Computed net spin moments per atom for crystals that contain fluorine

The 8 crystals that contain fluorine in the table below were treated with r2SCAN in VASP, and their calculated net spin moments per atom are listed. Structural relaxation had been performed separately, using PBE+U, before the properties were calculated. The mean atomic mass is not a calculated quantity but follows directly from the chemical formula.

```
crystal	structure	mean atomic mass (u)	net moment per atom (μB)
FeAuF3	C2/c	62.0	0.000
CrTlO2F2	P2_1/m	54.4	0.000
Cs2RbNiF6	R-3m	52.4	0.100
Cs2RbCrF6	Fm-3m	51.7	0.300
Ba2FeF6	Cmce	49.4	0.000
CsNiF4	P4/n	44.6	0.167
MnCrAgF6	P321	36.5	0.889
LiMn2O3F	Pnma	26.3	1.143
```

In general, the mean atomic mass tends to be lower where the net spin moment per atom is larger. This tendency is not without exceptions. Cs2RbNiF6 has a larger net spin moment per atom than Ba2FeF6 (0.100 μB against 0.000 μB), yet its mean atomic mass is higher (52.4 u against 49.4 u).